For 12 crystals of three elements, the table gives the net spin moment per atom, density of states near the Fermi level and degree of spin polarisation near the Fermi level. These are calculated values, obtained with PBE in FLEUR. Before these calculations, the structures were relaxed with a different method, PBEsol. We include the mean atomic mass for reference. It comes from the chemical formula, not from the calculations.

| crystal | structure | net moment per atom (μB) | mean atomic mass (u) | DOS within 0.2 eV of the Fermi level (states/eV per atom) | degree of spin polarisation (%) |
|---|---|---|---|---|---|
| GdScIr4 | F-43m | 1.17 | 161.85 | 0.6 | 3.1 |
| CoNiRu | I4mm | 0.41 | 72.90 | 1.4 | 4.0 |
| TaMnGa2 | Cmmm | 0.66 | 93.83 | 0.6 | 9.5 |
| YNbFe4 | F-43m | 0.96 | 67.53 | 0.8 | 18.9 |
| Mn3Zn4Re | P4/mmm | 1.20 | 76.57 | 0.5 | 23.3 |
| CrNiTe2 | P-3m1 | 0.66 | 91.47 | 0.6 | 35.9 |
| Fe2NiPt | Cmmm | 1.59 | 91.37 | 0.6 | 39.9 |
| VW4N5 | I4/m | 0.22 | 85.63 | 0.5 | 55.5 |
| CaFeO2 | P4/mmm | 0.69 | 31.98 | 0.5 | 56.5 |
| Cr2SeO | R-3m | 1.87 | 49.74 | 0.6 | 57.1 |
| ZnFe3C | Pm-3m | 0.81 | 48.99 | 0.7 | 72.0 |
| LaCeH6 | R-3m | 0.13 | 35.63 | 0.9 | 99.1 |

Crystals with a higher degree of spin polarisation near the Fermi level mostly have a lower mean atomic mass. CrNiTe2 and CoNiRu go against the tendency. Although the degree of spin polarisation near the Fermi level of CrNiTe2 is higher (35.9 % versus 4.0 %), its mean atomic mass is higher than that of CoNiRu (91.47 u versus 72.90 u). Of all the crystals in the table, LaCeH6 has the highest degree of spin polarisation near the Fermi level, 99.1 %, and GdScIr4 the lowest, 3.1 %. Although VW4N5 and CaFeO2 are nearly equal in degree of spin polarisation near the Fermi level, at 55.5 % and 56.5 %, they differ clearly in mean atomic mass, at 85.63 u and 31.98 u.